Computed volume per atom and density for a set of crystals that contain nickel

The following table contains calculated values of volume per atom and density for 7 crystals that contain nickel. The calculations were carried out in VASP with AM05+U. Unlike the other values, the mean atomic mass is not a calculated result. It is taken from the formula.

| crystal | mean atomic mass (u) | volume per atom (Å³) | density (g/cm³) |
|---|---|---|---|
| InNi3N (Pm-3m) | 61.0 | 11.107 | 9.1 |
| NiHgF3 (cubic perovskite) | 63.3 | 12.805 | 8.2 |
| Sr3NiO4 (Pm-3m) | 48.2 | 15.376 | 5.2 |
| Ni2AsBr (P-4m2) | 68.1 | 17.588 | 6.4 |
| ScNiSb (half-Heusler) | 75.1 | 17.821 | 7.0 |
| LuNiSb (half-Heusler) | 118.5 | 19.204 | 10.2 |
| YNiSb (half-Heusler) | 89.8 | 20.071 | 7.4 |

The smallest volume per atom in this set, 11.107 Å³, belongs to InNi3N, and the largest volume per atom, 20.071 Å³, belongs to YNiSb. A larger volume per atom mostly goes with a higher mean atomic mass in this table, but not in every case.

An exception to this tendency is formed by Sr3NiO4 and InNi3N. The volume per atom of Sr3NiO4 is larger (15.376 Å³ against 11.107 Å³), yet its mean atomic mass (48.2 u) is lower than that of InNi3N (61.0 u). For the 3 crystals that contain antimony, the volume per atom averages 19.032 Å³. The remaining crystals average 14.219 Å³.